# Computed densities of states near the Fermi level for a set of crystals that contain germanium

Calculated values (LAK, VASP) of the densities of states near the Fermi level are tabulated for 10 crystals that contain germanium. Prior to these calculations, all structures had been relaxed with PBEsol. Unlike the other columns, the mean atomic mass is fixed by the formula.

| crystal | structure | mean atomic mass (u) | DOS within 0.2 eV of the Fermi level (states/eV per atom) |
|---|---|---|---|
| Ta3Nb3Ge2 | R32 | 120.85 | 1.080 |
| MoGeSnC | Pmm2 | 74.83 | 0.428 |
| GeSn | I-4m2 | 95.67 | 0.384 |
| HfNiGe2 | Pmn2_1 | 95.61 | 0.357 |
| TiWSi2Ge2 | C2 | 72.19 | 0.332 |
| GeSnPbC | P3m1 | 102.64 | 0.328 |
| MgRhGe3 | I4mm | 69.02 | 0.323 |
| TlGeN2 | P6_3/mmc | 76.26 | 0.305 |
| ZrGe2O | Cmmm | 63.12 | 0.282 |
| Ni2SiGe | Pmc2_1 | 54.53 | 0.264 |

Where the mean atomic mass is higher, the density of states near the Fermi level is mostly higher too. An exception is GeSnPbC: its mean atomic mass is higher than that of MoGeSnC (102.64 u against 74.83 u), yet its density of states near the Fermi level is lower (0.328 states/eV per atom against 0.428 states/eV per atom). A further exception is found for TlGeN2 and TiWSi2Ge2: TlGeN2 has the higher mean atomic mass (76.26 u against 72.19 u), yet its density of states near the Fermi level is lower than that of TiWSi2Ge2 (0.305 states/eV per atom against 0.332 states/eV per atom). The density of states near the Fermi level of Ta3Nb3Ge2, 1.080 states/eV per atom, is the highest density of states near the Fermi level in the table. At the other end stands Ni2SiGe with 0.264 states/eV per atom.